Using Quantum ESPRESSO with rev-vdW-DF2, we computed the substitution energy, distance to the site's neighbours and change in volume per atom for a set of 8 point defects in crystals that contain platinum, listed in the table that follows.

| crystal | crystal structure | defect | substitution energy (eV) | mean distance to neighbours (Å) | change in volume (%) |
|---|---|---|---|---|---|
| TiPtTe2Se2 | Pm | S-doped, cell of 24 atoms | -0.4 | 2.4288 | -0.61 |
| PtSe2 | CdI2 type | Al-doped, cell of 27 atoms | -1.0 | 2.5368 | 1.30 |
| Pt3Te2Se2S2 | P3m1 | As-doped, cell of 36 atoms | 0.2 | 2.5467 | -0.39 |
| PdPtSe4 | P2_1/c | Au-doped, cell of 24 atoms | 1.1 | 2.5938 | 0.67 |
| Pt3Se5S | Cm | Sb-doped, cell of 27 atoms | 0.0 | 2.6597 | 1.23 |
| PtSnS4 | P3m1 | Bi-doped, cell of 24 atoms | 1.1 | 2.7093 | 3.25 |
| Pt5Se7S3 | P3m1 | Bi-doped, cell of 45 atoms | 0.5 | 2.7277 | 0.52 |
| Hf2PtSe4S2 | P3m1 | Bi-doped, cell of 36 atoms | 1.2 | 2.7655 | 3.10 |

Crystals with a higher substitution energy mostly have a larger distance to the site's neighbours as well, though the trend is not strict. Not every crystal fits, though. Au-doped PdPtSe4 has a substitution energy of 1.1 eV against 0.5 eV for Bi-doped Pt5Se7S3, but its distance to the site's neighbours, at 2.5938 Å, is smaller than the 2.7277 Å of Bi-doped Pt5Se7S3. Averaged over the 5 crystals that contain sulfur, the distance to the site's neighbours is 2.6818 Å. For the others it is 2.5198 Å.

The defects are neutral, and their energies refer to atoms exchanged with the pure elements.